GPAW calculations with PBEsol provided the density and Poisson's ratio of the 10 crystals of the Cu3Au type that contain nickel in the table. The mean atomic mass is determined by the formula and requires no calculation.

| crystal | density (g/cm³) | mean atomic mass (u) | Poisson's ratio |
|---|---|---|---|
| NiAu3 | 17.238 | 162.4 | 0.4201 |
| NiMo3 | 10.261 | 86.6 | 0.3487 |
| Ni3Sn | 9.855 | 73.7 | 0.2978 |
| Cd3Ni | 9.683 | 99.0 | 0.3580 |
| CoNi3 | 9.339 | 58.8 | 0.2912 |
| GaNi3 | 9.223 | 61.5 | 0.3203 |
| MnNi3 | 8.880 | 57.8 | 0.2807 |
| ZrNi3 | 8.790 | 66.8 | 0.3328 |
| ScNi3 | 7.523 | 55.3 | 0.3044 |
| Mg3Ni | 3.177 | 32.9 | 0.2796 |

The mean atomic mass and the Poisson's ratio tend to increase together across the table. Ni3Sn departs from this tendency: its mean atomic mass is higher than that of GaNi3 (73.7 u against 61.5 u), yet its Poisson's ratio is lower (0.2978 against 0.3203). The tendency is also not followed by CoNi3 relative to ScNi3: with a higher mean atomic mass (58.8 u as opposed to 55.3 u), CoNi3 has a lower Poisson's ratio (0.2912 as opposed to 0.3044). Of the crystals listed, NiAu3 has the highest Poisson's ratio (0.4201) and Mg3Ni the lowest (0.2796).